## Computed maximum atomic spin moment, maximum shift of a host atom, outward shift of the neighbours and maximum gap near the Fermi level for lutetium vacancies in crystals that contain oxygen

For 6 lutetium vacancies in crystals that contain oxygen I calculated maximum atomic spin moment, maximum shift of a host atom, outward shift of the neighbours and maximum gap near the Fermi level with PBEsol. The runs were done in VASP 6.6.1, and the results are in the table.

```
crystal,crystal structure,defect,max. spin moment of an atom (μB),max. shift of a host atom (Å),mean outward shift of neighbours (Å),max. gap near the Fermi level (eV)
LuTaO4,P2/c,"Lu vacancy, cell of 23 atoms",0.1,0.80,0.26,3.304
LaLuO3,P-3m1,"Lu vacancy, cell of 29 atoms",0.2,0.40,0.21,4.162
LuNbO4,P2/c,"Lu vacancy, cell of 23 atoms",0.5,0.35,0.18,2.779
Lu2TaNbO8,P2,"Lu vacancy (site 1 of 2), cell of 23 atoms",0.5,0.34,0.17,3.059
LuAl3O6,R3,"Lu vacancy, cell of 39 atoms",0.4,0.21,0.12,4.888
LuPO4,I4_1/amd,"Lu vacancy, cell of 35 atoms",0.3,0.09,0.07,5.813
```

Of all entries, the Lu vacancy in LuTaO4 has the largest outward shift of the neighbours, at 0.26 Å. The Lu vacancy in LuPO4 has the smallest, at 0.07 Å. Sorting the table by maximum shift of a host atom gives exactly the same order as sorting by outward shift of the neighbours, with no exceptions.